This report covers 13 films with (110) faces. Their surface energy, work function and mean nearest-neighbour distance were obtained from PBEsol calculations carried out with VASP.

| crystal | crystal structure | film | surface energy (J/m²) | work function (eV) | mean nearest-neighbour distance (Å) |
|---|---|---|---|---|---|
| LiHg(110) | CsCl type | 9.2 Å | 0.6 | 3.6 | 2.8025 |
| MgGaIn2(110) | I-4m2 | 8.8 Å | 0.6 | 4.1 | 3.0831 |
| CdAgSb(110) | half-Heusler | 11.6 Å | 0.6 | 4.6 | 2.7998 |
| NiPtSiGe(110) | Pmm2 | 7.1 Å | 0.8 | 5.0 | 2.3662 |
| InRh(110) | CsCl type | 11.3 Å | 1.2 | 4.7 | 2.7156 |
| TiZnPd2(110) | P4/mmm | 4.6 Å | 1.4 | 4.5 | 2.5638 |
| Al2Cu(110) | antifluorite | 12.2 Å | 1.4 | 4.5 | 2.4791 |
| Nb2CN(110) | P4/mmm | 4.4 Å | 1.6 | 3.3 | 2.1617 |
| TiNbAl2Ru(110) | I4mm | 4.3 Å | 1.9 | 4.3 | 2.5602 |
| NbP(110) | I4_1md | 7.0 Å | 2.5 | 4.0 | 2.4480 |
| CrB4(110) | Immm | 7.3 Å | 2.7 | 5.3 | 1.7682 |
| Fe3NiB2(110) | Fmm2 | 3.6 Å | 2.8 | 4.5 | 1.9702 |
| Ir(110) | fcc | 8.2 Å | 3.3 | 5.1 | 2.6032 |

Sorted from the largest mean nearest-neighbour distance to the smallest mean nearest-neighbour distance, the list starts with MgGaIn2(110) at 3.0831 Å and ends with CrB4(110) at 1.7682 Å. Most crystals with a higher surface energy show a smaller mean nearest-neighbour distance, but this holds as a tendency rather than a rule. Compare Ir(110) with NiPtSiGe(110). Although Ir(110) has a higher surface energy (3.3 J/m² versus 0.8 J/m²), its mean nearest-neighbour distance is larger (2.6032 Å versus 2.3662 Å).